The table lists the longitudinal speed of sound and lattice parameter a of 10 crystals of the Cu3Au type. All values were calculated with r2SCAN in VASP.

| crystal | longitudinal speed of sound (km/s) | a (Å) |
|---|---|---|
| CoIr3 | 5.6 | 3.767 |
| AlCu3 | 5.3 | 3.645 |
| Ni3Ru | 6.2 | 3.560 |
| Th3Sc | 3.1 | 4.975 |
| Pt3Ru | 4.8 | 3.904 |
| TaCo3 | 6.1 | 3.602 |
| Pd3Ru | 5.3 | 3.876 |
| Cu3Pd | 4.9 | 3.678 |
| NiHg3 | 2.6 | 4.224 |
| ScIn3 | 3.7 | 4.497 |

- In most cases a higher longitudinal speed of sound goes with a smaller lattice parameter a. This is a tendency, not a law.
- An exception: CoIr3 has a higher longitudinal speed of sound than AlCu3 (5.6 km/s against 5.3 km/s). Its lattice parameter a is larger all the same (3.767 Å against 3.645 Å).
- The highest longitudinal speed of sound belongs to Ni3Ru, at 6.2 km/s. The lowest longitudinal speed of sound belongs to NiHg3, at 2.6 km/s.
- The longitudinal speed of sound decreases step by step in Ni3Ru 6.2 km/s, Pd3Ru 5.3 km/s, Pt3Ru 4.8 km/s. Only one element changes, down the group.